# Calculated electron affinity, ionisation energy and minimum direct gap of sheets that contain silicon

For 7 sheets that contain silicon, the electron affinity, ionisation energy and minimum direct gap were calculated with rVV10 in the unnamed plane-wave code. The values are collected in the following table.

| crystal | form | electron affinity (eV) | ionisation energy (eV) | minimum direct gap (eV) |
|---|---|---|---|---|
| In2SiS3 | 2 layers | 3.14 | 5.0 | 1.947 |
| SiSbTe3 | single layer | 4.15 | 5.2 | 1.483 |
| SiBiTe3 | 2 layers | 4.30 | 5.2 | 1.076 |
| SiP | single layer | 4.04 | 5.9 | 1.981 |
| ScSiSe3 | 4 layers | 5.03 | 6.3 | 1.324 |
| SiS2 | single layer | 5.26 | 6.6 | 1.924 |
| Al2Si4O11 | 2 layers | 3.06 | 7.1 | 4.011 |

The electron affinity ranges from 3.06 eV for Al2Si4O11 to 5.26 eV for SiS2. The electron affinity and the minimum direct gap tend to move in opposite directions: where the electron affinity is larger, the minimum direct gap is mostly smaller. The comparison of SiS2 with SiBiTe3 departs from the trend: the electron affinity is 5.26 eV for SiS2 and 4.30 eV for SiBiTe3, but the minimum direct gap is 1.924 eV and 1.076 eV, so SiS2 has the larger value.